For this exercise we calculated the band gaps of 15 crystals that contain oxygen with r2SCAN, using GPAW, and collected the results in the table. The crystal structures had been relaxed with PBEsol before these calculations. Unlike the other values, the mean atomic mass needs no calculation beyond the formula.

| crystal | structure | mean atomic mass (u) | band gap (eV) |
|---|---|---|---|
| Ag3IO | Pm-3m | 93 | 0.0 |
| VAlO4 | P-42_1m | 24 | 1.2 |
| KLaHfTiO6 | Pm | 50 | 2.7 |
| HfO2 | P2_1/c | 70 | 4.6 |
| Na2SnTeO6 | R-3 | 39 | 1.8 |
| BaSnO2 | P2_1/c | 72 | 1.7 |
| FeRuO3 | R3c | 41 | 0.0 |
| YAlO3 | Imma | 33 | 5.0 |
| MgZn2CdO4 | Pm | 41 | 1.3 |
| ReWO6 | P4/mmm | 58 | 0.0 |
| SnO2 | P4_2/nmc | 50 | 1.6 |
| KScTi2O6 | I-42m | 28 | 2.5 |
| KLaHf2O6 | Pmm2 | 63 | 4.1 |
| HfO2 | Pca2_1 | 70 | 5.0 |
| ZrTeO4 | Cmmm | 47 | 1.4 |

Knowing the band gap of a crystal here tells us little about its mean atomic mass.